## Computed values of surface energy, ionisation energy and mean nearest-neighbour distance for films that contain tin

Listed here are 10 films that contain tin together with their surface energy, ionisation energy and mean nearest-neighbour distance, each value having been calculated at the PBEsol level in GPAW 26.7.0.

```
crystal         crystal structure    film  surface energy (J/m²)  ionisation energy (eV)  mean nearest-neighbour distance (Å)
SnPbTe2(110)               P4/mmm  12.7 Å                    0.2                    4.20                               2.9904
Mg2Sn(111)           antifluorite  15.6 Å                    0.5                    3.36                               2.8764
ZnSnSb2(110)                I-42d   8.9 Å                    0.5                    4.53                               2.6629
SnS(110)                rock salt  12.2 Å                    0.3                    4.35                               2.6471
CdSnP2(11-20)                P3m1   8.3 Å                    0.5                    5.13                               2.4729
Sn3N4(0001)                P6_3/m   6.9 Å                    1.4                    5.28                               2.0574
SnO2(110)                  rutile  10.1 Å                    1.2                    7.31                               2.0230
SiSnC2(11-20)                 R3m   8.3 Å                    2.1                    4.84                               1.9152
GeSnO4(100)               P-42_1m   9.2 Å                    1.1                    7.98                               1.9035
Si3SnC4(11-20)               P3m1   8.0 Å                    2.2                    5.02                               1.8705
```

A larger mean nearest-neighbour distance is usually accompanied by a lower surface energy in this table. Not every pair follows the trend. Mg2Sn(111), whose mean nearest-neighbour distance is larger than that of SnS(110) (2.8764 Å versus 2.6471 Å), has a surface energy of 0.5 J/m², which is higher than the 0.3 J/m² found for SnS(110). Of all the entries, Si3SnC4(11-20) shows the highest surface energy (2.2 J/m²) and SnPbTe2(110) the lowest (0.2 J/m²).